## Calculated volume per atom, formation energy and lattice parameter c of crystals of space group P-31c that contain fluorine

Calculations with PBE+U in VASP gave the volume per atom, formation energy and lattice parameter c of 10 crystals of space group P-31c that contain fluorine, which the table reports. The calculations do not determine the mean atomic mass, which the formula gives.

```json
[
  {"crystal": "LiGaNiF6", "volume per atom (Å³)": 10.8, "formation energy (eV/atom)": -2.804, "mean atomic mass (u)": 28, "c (Å)": 8.94},
  {"crystal": "CaLiNiF6", "volume per atom (Å³)": 12.5, "formation energy (eV/atom)": -3.014, "mean atomic mass (u)": 24, "c (Å)": 9.81},
  {"crystal": "NaCdNiF6", "volume per atom (Å³)": 13.4, "formation energy (eV/atom)": -2.368, "mean atomic mass (u)": 34, "c (Å)": 9.28},
  {"crystal": "SrLiNiF6", "volume per atom (Å³)": 13.7, "formation energy (eV/atom)": -3.015, "mean atomic mass (u)": 30, "c (Å)": 10.44},
  {"crystal": "CaMnCuF6", "volume per atom (Å³)": 13.9, "formation energy (eV/atom)": -2.975, "mean atomic mass (u)": 30, "c (Å)": 9.80},
  {"crystal": "SrLiCrF6", "volume per atom (Å³)": 14.0, "formation energy (eV/atom)": -3.525, "mean atomic mass (u)": 29, "c (Å)": 10.53},
  {"crystal": "CaCoAgF6", "volume per atom (Å³)": 14.6, "formation energy (eV/atom)": -2.650, "mean atomic mass (u)": 36, "c (Å)": 9.38},
  {"crystal": "BaLiNiF6", "volume per atom (Å³)": 15.0, "formation energy (eV/atom)": -3.011, "mean atomic mass (u)": 35, "c (Å)": 11.08},
  {"crystal": "SrMnZnF6", "volume per atom (Å³)": 15.4, "formation energy (eV/atom)": -3.269, "mean atomic mass (u)": 36, "c (Å)": 10.49},
  {"crystal": "FeAgPbF6", "volume per atom (Å³)": 16.6, "formation energy (eV/atom)": -2.359, "mean atomic mass (u)": 54, "c (Å)": 10.05}
]
```

Of all entries, FeAgPbF6 has the largest volume per atom (16.6 Å³) and LiGaNiF6 the smallest volume per atom (10.8 Å³). The mean atomic mass and the volume per atom tend to rise together: where the mean atomic mass is higher, the volume per atom is mostly larger as well. NaCdNiF6 and SrLiCrF6 depart from this tendency. The mean atomic mass of NaCdNiF6 is higher (34 u against 29 u), but its volume per atom is smaller (13.4 Å³ against 14.0 Å³).